**Table of band gap and Grüneisen parameter, crystals that contain sodium**

The following table contains the band gap and Grüneisen parameter of 9 crystals that contain sodium. All values are calculated, using PBEsol in Quantum ESPRESSO.

| crystal | structure | band gap (eV) | Grüneisen parameter at 300 K |
|---|---|---|---|
| Na2MgZnAs2 | P-4m2 | 0.520 | 1.41 |
| NaHg2 | P6/mmm | 0.000 | 2.21 |
| Na2S | antifluorite | 2.427 | 1.35 |
| KNa3O2 | Pn-3m | 1.540 | 1.78 |
| Na4SeS | P4/mmm | 2.167 | 1.34 |
| Na5Li3Te4 | P-43m | 2.294 | 1.36 |
| Na3LiTe2 | Pn-3m | 2.177 | 1.49 |
| NaLi3 | Fm-3m | 0.000 | 0.95 |
| KNa3Cl4 | Pm-3m | 4.737 | 1.82 |

The table does not suggest any clear connection between the Grüneisen parameter and the band gap. NaHg2 shows the largest Grüneisen parameter, 2.21, whereas NaLi3 shows the smallest, 0.95.